### Maximum shift of a host atom and defect formation energy of point defects in crystals that contain scandium

Each row gives one of 11 point defects in crystals that contain scandium. The columns hold the maximum shift of a host atom and defect formation energy, as calculated with PBE in VASP 6.6.1.

| crystal | crystal structure | defect | max. shift of a host atom (Å) | defect formation energy (eV) |
|---|---|---|---|---|
| Sc2InN3 | P-3m1 | N vacancy (site 4 of 4), cell of 35 atoms | 0.06 | 1.20 |
| ScTaMo4 | F-43m | Mo-on-Sc antisite, cell of 24 atoms | 0.02 | 1.48 |
| ScBi2SbTe4Se2 | – | Te vacancy (next to 1 Sb and 2 Sc), sheet, cell of 19 atoms | 0.41 | 2.06 |
| ScNbH2 | Pmmm | Nb vacancy, cell of 31 atoms | 0.21 | 2.13 |
| Y2Sc3InN6 | Cm | N interstitial, cell of 25 atoms | 0.60 | 2.71 |
| ScAu3 | P6_3/mmc | Au interstitial, cell of 25 atoms | 0.62 | 2.90 |
| ScV4N5 | P4/mmm | N vacancy (3-fold site), cell of 29 atoms | 0.26 | 3.05 |
| Sc2FeBiO6 | R3 | Fe vacancy, cell of 39 atoms | 0.36 | 4.09 |
| ScAlMgO4 | R3m | Sc interstitial, +0.5% biaxial strain in the (0001) plane, cell of 29 atoms | 0.37 | 5.28 |
| Sc2ZnS4 | spinel | Sc vacancy, cell of 27 atoms | 0.20 | 8.44 |
| ScInO3 | R32 | Sc vacancy, cell of 39 atoms | 0.32 | 13.17 |

The defect formation energy is highest for the Sc vacancy in ScInO3, with 13.17 eV. It is lowest for the N vacancy in Sc2InN3, with 1.20 eV. The maximum shift of a host atom and the defect formation energy show no clear relation in this table. The 3 crystals that contain oxygen have a mean defect formation energy of 7.51 eV. The others have a mean of 3.00 eV.